# Crystals of space group Pmm2 that contain carbon compared by Fermi velocity, lattice parameter a and density of states near the Fermi level

The table lists the Fermi velocity, lattice parameter a and density of states near the Fermi level of 14 crystals of space group Pmm2 that contain carbon, all calculated with r2SCAN in GPAW.

| crystal | mean Fermi velocity (×10⁵ m/s) | a (Å) | DOS within 0.2 eV of the Fermi level (states/eV per atom) |
|---|---|---|---|
| GeSnPbC | 6.861 | 3.80 | 0.236 |
| TaSiSnC | 3.759 | 2.99 | 0.531 |
| NbMoC2 | 3.672 | 2.84 | 0.611 |
| NbGeSnC | 4.305 | 3.29 | 0.536 |
| Ti2CN | 2.535 | 2.68 | 0.638 |
| TaGeSnC | 4.779 | 3.28 | 0.485 |
| TaWC2 | 3.770 | 2.85 | 0.593 |
| NbWC2 | 3.758 | 2.85 | 0.592 |
| ZrWC2 | 3.099 | 2.86 | 0.698 |
| SiSnC2 | 6.370 | 2.62 | 0.295 |
| VWC2 | 2.985 | 2.76 | 0.717 |
| GeSiC2 | 7.670 | 2.56 | 0.265 |
| TiWC2 | 2.845 | 2.78 | 0.709 |
| WMoC2 | 5.055 | 2.82 | 0.174 |

Knowing the density of states near the Fermi level of one of these crystals tells us little about its lattice parameter a. At 3.80 Å, the lattice parameter a of GeSnPbC is the largest in the table. At the other end stands GeSiC2, whose lattice parameter a of 2.56 Å is the smallest. If we separate the 4 crystals that contain germanium from the rest, their mean lattice parameter a is 3.23 Å, compared with 2.81 Å for the rest.